### Computed volume per atom, band gap and lattice parameter c, crystals of space group Cmmm that contain aluminium

Below are volume per atom, band gap and lattice parameter c of 6 crystals of space group Cmmm that contain aluminium. All values come from LDA calculations run in ABINIT 10.8.3.

| crystal | volume per atom (Å³) | band gap (eV) | c (Å) |
|---|---|---|---|
| AlMo | 14.6 | 0.0 | 4.20 |
| NbAl | 16.0 | 0.0 | 4.19 |
| TaAl | 15.9 | 0.0 | 4.16 |
| YAlIn2N4 | 11.6 | 0.6 | 3.23 |
| ScAlIn2N4 | 10.9 | 1.2 | 3.15 |
| NbAlO4 | 10.0 | 1.4 | 2.95 |

In most cases a larger band gap comes with a smaller lattice parameter c. Volumes from LDA tend to be slightly smaller than measured ones, which makes the densities slightly too high.